Values of effective electron mass and effective hole mass across crystals of space group R3m that contain carbon

Calculations with PBEsol in CP2K give the effective electron mass and effective hole mass of 6 crystals of space group R3m that contain carbon, collected in the table. The mean atomic mass requires no calculation, as the formula determines it.

```
crystal	electron mass (mₑ)	hole mass (mₑ)	mean atomic mass (u)
Al2CS	0.31	0.49	24.5
Si4SnC5	0.33	0.61	29.1
Si3Sn2C5	0.29	0.50	38.2
HfC	0.40	0.94	95.3
SiC	0.49	0.64	20.0
ZrSiC2	0.47	0.73	35.8
```

A larger effective hole mass mostly goes with a larger effective electron mass. The trend does not hold for HfC and SiC. Although the effective hole mass of HfC is larger (0.94 mₑ versus 0.64 mₑ), its effective electron mass, 0.40 mₑ, is smaller than that of SiC, 0.49 mₑ. The largest effective electron mass belongs to SiC (0.49 mₑ), the smallest to Si3Sn2C5 (0.29 mₑ).